# Crystals of space group P6/mmm and their calculated maximum atomic spin moments

This table gives the maximum atomic spin moments of 8 crystals of space group P6/mmm as calculated with r2SCAN in VASP 6.6.1. Unlike the other columns, the mean atomic mass needs no calculation. It is fixed by the chemical formula.

```
crystal   mean atomic mass (u)  max. spin moment of an atom (μB)
LaNi5                    72.06                             0.451
CoAgRu2                  92.24                             2.494
MgMn6Sn6                 82.01                             3.592
LaFe5                    69.69                             2.729
LaCo5                    72.26                             1.776
ZrRu6Si6                 66.63                             0.336
ZrFe6Ge6                 66.31                             2.518
CrB2                     24.54                             2.175
```

In the maximum atomic spin moment column, the top value is found for MgMn6Sn6 and the bottom value for ZrRu6Si6, 3.592 μB and 0.336 μB respectively. In these data the maximum atomic spin moment does not follow the mean atomic mass in any evident way. LaNi5 and LaCo5 have nearly the same mean atomic mass, 72.06 u and 72.26 u, but clearly different maximum atomic spin moment: 0.451 μB against 1.776 μB.